## Crystals that contain carbon compared by formation energy, elastic constant C11, mean nearest-neighbour distance and elastic constant C12

With SevenNet-0 in SevenNet 0.13.0, we calculate the formation energy, elastic constant C11, mean nearest-neighbour distance and elastic constant C12 of 7 crystals that contain carbon and list them below.

| crystal | structure | formation energy (eV/atom) | C11 (GPa) | mean nearest-neighbour distance (Å) | C12 (GPa) |
|---|---|---|---|---|---|
| TiWC | P3m1 | -0.56 | 376.21 | 2.1100 | 142.5 |
| W2MoC3 | P-6m2 | -0.09 | 512.60 | 2.1971 | 294.9 |
| Ti4Cr2CN | P-3m1 | -0.68 | 262.15 | 2.2362 | 147.1 |
| NbC | rock salt | -0.52 | 591.26 | 2.2523 | 147.6 |
| Ti4V2CN | P-3m1 | -0.61 | 241.27 | 2.2689 | 121.4 |
| GeSn4C3 | P-43m | 0.79 | 141.88 | 2.2708 | 85.1 |
| NbAlMoC | P-6m2 | -0.40 | 238.59 | 2.3241 | 138.0 |

Where the elastic constant C12 is higher, the elastic constant C11 tends to be higher too. Compare W2MoC3 and NbC. The elastic constant C12 of W2MoC3 is higher, 294.9 GPa against 147.6 GPa, but its elastic constant C11 is lower: 512.60 GPa against 591.26 GPa. The elastic constant C12 hardly separates Ti4Cr2CN (147.1 GPa) from NbC (147.6 GPa), but the elastic constant C11 does, with 262.15 GPa against 591.26 GPa.